Computed values of density, volume per atom and band gap for crystals that contain tellurium

The 7 crystals that contain tellurium in the table below are compared by their density, volume per atom and band gap, which were computed with VASP at the TPSS level. The mean atomic mass is included for comparison, and it is obtained from the chemical formula rather than from the calculations.

```
crystal            density (g/cm³)  mean atomic mass (u)  volume per atom (Å³)  band gap (eV)
Li3NbTe2S2 (Cmm2)             2.76                  54.1                32.606            1.9
BaTe (rock salt)              5.00                 132.5                43.962            1.7
CaTe (rock salt)              4.27                  83.8                32.576            1.6
TeSO6 (R-3)                   5.42                  32.0                 9.789            1.4
Ge2TeS (P4/mmm)               5.32                  76.2                23.790            0.0
InAuTeSe (P3m1)               6.83                 129.6                31.490            0.0
PdTe2 (CdI2 type)             8.02                 120.5                24.962            0.0
```

The density and the band gap appear to be inversely linked, since a higher density generally comes with a smaller band gap in this set. One exception can be seen when comparing BaTe with CaTe. Although BaTe has the higher density (5.00 g/cm³ against 4.27 g/cm³), its band gap of 1.7 eV is larger than that of CaTe, which is 1.6 eV. With a density of 5.42 g/cm³, TeSO6 is very close to Ge2TeS at 5.32 g/cm³, yet the band gap of TeSO6 is 1.4 eV compared with 0.0 eV for Ge2TeS.